The table summarizes the minimum direct gap, ionisation energy and electron affinity computed for 6 films with (11-20) faces, using the HSE06@PBE method as implemented in GPAW. The crystal structures had been relaxed beforehand with LDA.

```
crystal         crystal structure    film  minimum direct gap (eV)  ionisation energy (eV)  electron affinity (eV)
GaAlP2(11-20)                P3m1   5.7 Å                     2.20                   6.176                    4.32
Li3Sb(11-20)             P6_3/mmc  11.4 Å                     1.17                   4.521                    3.35
NaCNO(11-20)                  R3m   3.5 Å                     6.35                   7.575                    1.35
ZnCdSe2(11-20)               P3m1   8.1 Å                     2.76                   6.401                    3.64
CsICl2(11-20)                R-3m   6.0 Å                     3.68                   6.741                    3.31
MgSiO3(11-20)                 R-3   4.7 Å                     5.76                   7.979                    2.31
```

The ionisation energies range from 4.521 eV for Li3Sb(11-20) to 7.979 eV for MgSiO3(11-20). Crystals with a larger minimum direct gap tend to show a higher ionisation energy as well. One counterexample is found in NaCNO(11-20), whose minimum direct gap is larger than that of MgSiO3(11-20) (6.35 eV against 5.76 eV) while its ionisation energy is lower (7.575 eV against 7.979 eV).